### Exercise on films with (10-10) faces: band gap, ionisation energy and electron affinity

We start from 17 films with (10-10) faces. For each of them the table gives the band gap, ionisation energy and electron affinity, calculated at the HSE06@PBE level with GPAW 26.7.0. We did not relax the structures again, since they had already been relaxed with PBE.

\begin{tabular}{lrrrrr}
\hline
crystal & crystal structure & film & band gap (eV) & ionisation energy (eV) & electron affinity (eV) \\
\hline
GaInS3(10-10) & R32 & 7.4 Å & 2.23 & 7.0 & 4.781 \\
CdSe(10-10) & wurtzite & 11.4 Å & 1.84 & 6.3 & 4.424 \\
AlGa2In3N6(10-10) & P31m & 10.1 Å & 1.72 & 6.1 & 4.396 \\
AlAuO2(10-10) & P6\_3/mmc & 12.7 Å & 1.16 & 5.4 & 4.213 \\
Ga3InN4(10-10) & – & 11 Å, In at the surface & 1.39 & 5.6 & 4.210 \\
CdS(10-10) & wurtzite & 7.3 Å & 2.46 & 6.6 & 4.150 \\
MgCd2Se3(10-10) & P6\_3mc & 7.5 Å & 2.38 & 6.4 & 4.026 \\
GaN(10-10) & wurtzite & 13.9 Å & 2.66 & 6.5 & 3.868 \\
AlGa5N6(10-10) & P31m & 14.4 Å & 3.20 & 6.8 & 3.590 \\
CdTe(10-10) & wurtzite & 4.0 Å & 2.36 & 5.8 & 3.464 \\
InP(10-10) & wurtzite & 3.6 Å & 2.33 & 5.7 & 3.408 \\
MgZnO2(10-10) & R-3m & 4.4 Å & 2.50 & 5.6 & 3.099 \\
MgO(10-10) & wurtzite & 5.7 Å & 4.49 & 6.9 & 2.425 \\
Na3Sb(10-10) & P6\_3/mmc & 4.6 Å & 0.85 & 3.2 & 2.309 \\
BaLiBi(10-10) & P-62m & 14.5 Å & 0.97 & 2.9 & 1.971 \\
Na2LiF3(10-10) & P-3m1 & 5.5 Å & 7.81 & 9.3 & 1.508 \\
BN(10-10) & wurtzite & 4.4 Å & 5.54 & 6.6 & 1.030 \\
\hline
\end{tabular}

Of the crystals in the table, Na2LiF3(10-10) has the largest band gap, 7.81 eV, and Na3Sb(10-10) has the smallest, 0.85 eV. In most cases, the crystal with the larger band gap also has the higher ionisation energy. GaN(10-10) and GaInS3(10-10) go against this. The band gap is larger for GaN(10-10) (2.66 eV) than for GaInS3(10-10) (2.23 eV), whereas the ionisation energy of GaN(10-10), 6.5 eV, is lower than that of GaInS3(10-10), 7.0 eV.